**Table of density of states near the Fermi level, band gap and lattice thermal conductivity at 300 K for crystals of three elements**

This table covers 6 crystals of three elements. For each, it gives the density of states near the Fermi level, band gap and lattice thermal conductivity at 300 K. We calculated them with r2SCAN in the unnamed code.

<table>
<tr><th>crystal</th><th>structure</th><th>DOS within 0.2 eV of the Fermi level (states/eV per atom)</th><th>band gap (eV)</th><th>lattice thermal conductivity at 300 K (W/(m K))</th></tr>
<tr><td>Cu2GeS3</td><td>Imm2</td><td>0.063</td><td>0.00</td><td>6.52</td></tr>
<tr><td>Ga4Sb3As</td><td>P3m1</td><td>0.026</td><td>0.00</td><td>20.03</td></tr>
<tr><td>Si5Sn2Pb</td><td>Cmm2</td><td>0.044</td><td>0.00</td><td>17.19</td></tr>
<tr><td>Ga3In2Sb5</td><td>R3m</td><td>0.024</td><td>0.00</td><td>11.45</td></tr>
<tr><td>Ga3BiP2</td><td>P3m1</td><td>0.096</td><td>0.00</td><td>9.61</td></tr>
<tr><td>Cu3SbSe4</td><td>I-42m</td><td>0.258</td><td>0.00</td><td>4.74</td></tr>
</table>

The lattice thermal conductivity at 300 K is highest for Ga4Sb3As, at 20.03 W/(m K). It is lowest for Cu3SbSe4, at 4.74 W/(m K). The lattice thermal conductivity at 300 K and the density of states near the Fermi level tend to move in opposite directions. A higher lattice thermal conductivity at 300 K usually goes with a lower density of states near the Fermi level. Ga4Sb3As and Ga3In2Sb5 go against this trend. Ga4Sb3As has the higher lattice thermal conductivity at 300 K of the two, 20.03 W/(m K) against 11.45 W/(m K). Yet its density of states near the Fermi level is higher: 0.026 states/eV per atom against 0.024 states/eV per atom.